### Crystals of space group C2 that contain tellurium: density, lattice parameter b, lattice parameter a and formation energy

Listed here are 6 crystals of space group C2 that contain tellurium with their density, lattice parameter b, lattice parameter a and formation energy, calculated with AM05 in SIESTA.

```
crystal        density (g/cm³)  b (Å)  a (Å)  formation energy (eV/atom)
Al3GaTe2Se2              4.683   7.95  10.12                       −0.21
AlGaIn2Te2Se2            5.425   8.23  10.53                       −0.25
Ga3In5Te8                6.087   7.05  11.77                       −0.25
Al2GaInTe2Se2            5.039   8.27  10.28                       −0.32
GaIn3Te2Se2              5.922   8.29  10.70                       −0.37
Si2TeS3                  2.997   5.70  10.41                       −0.46
```

Ga3In5Te8 has the largest lattice parameter a, at 11.77 Å, and Al3GaTe2Se2 the smallest, at 10.12 Å. Crystals with a higher density mostly have a larger lattice parameter a as well. The tendency does not hold for Al3GaTe2Se2 and Si2TeS3. Although the density of Al3GaTe2Se2 is higher (4.683 g/cm³ against 2.997 g/cm³), its lattice parameter a is smaller (10.12 Å against 10.41 Å).